# Computed densities of states near the Fermi level for crystals of four elements

The following table contains calculated values of the densities of states near the Fermi level for 11 crystals of four elements. The calculations were performed in VASP with PBE+D3. Prior to these calculations, all structures were relaxed with PBEsol. The mean atomic mass is included for reference. It is determined by the formula, not by the calculations.

| crystal | structure | mean atomic mass (u) | DOS within 0.2 eV of the Fermi level (states/eV per atom) |
|---|---|---|---|
| GaInSbAs | P3m1 | 95 | 0.10 |
| Na2CuBiF6 | P4/mmm | 43 | 0.12 |
| ZnSnTeC | R3m | 81 | 0.12 |
| GaIn2AsN2 | Imm2 | 67 | 0.16 |
| Li4Ag2PbBi | R3m | 82 | 0.20 |
| Al2B2PN3 | Cm | 19 | 0.22 |
| Si3Ge2SnC2 | Pmm2 | 47 | 0.23 |
| In3Ag3SnSb | Pmm2 | 114 | 0.37 |
| BaCuSnSe4 | I4mm | 91 | 0.60 |
| La2CuAgSi2 | P-6m2 | 84 | 0.62 |
| BaCuSnS4 | I4mm | 64 | 0.66 |

The density of states near the Fermi level and the mean atomic mass of these crystals do not appear to be related in any clear way. The density of states near the Fermi level ranges from 0.10 states/eV per atom for GaInSbAs to 0.66 states/eV per atom for BaCuSnS4.